Calculations with PBE in GPAW supply the maximum zone-centre phonon frequency without LO shift and density of states near the Fermi level of the 6 crystals of space group P-3m1 gathered in the following table.

```
crystal   max. phonon at Γ, no LO shift (cm⁻¹)  DOS within 0.2 eV of the Fermi level (states/eV per atom)
CoNiTe4                                  226.0                                                      0.453
Cu2Pt                                    232.8                                                      0.375
NiCu2Ag                                  258.8                                                      0.580
Al6Cu2Ru                                 294.2                                                      0.392
Al3NiCu2                                 321.2                                                      0.212
HfTa2C3                                  647.6                                                      0.278
```

Of the crystals listed, NiCu2Ag has the highest density of states near the Fermi level, 0.580 states/eV per atom, and Al3NiCu2 the lowest, 0.212 states/eV per atom. As a rule, the density of states near the Fermi level tends to be lower where the maximum zone-centre phonon frequency without LO shift is higher. For NiCu2Ag, the maximum zone-centre phonon frequency without LO shift of 258.8 cm⁻¹ exceeds the 226.0 cm⁻¹ of CoNiTe4, yet its density of states near the Fermi level is higher, 0.580 states/eV per atom against 0.453 states/eV per atom, contrary to the trend.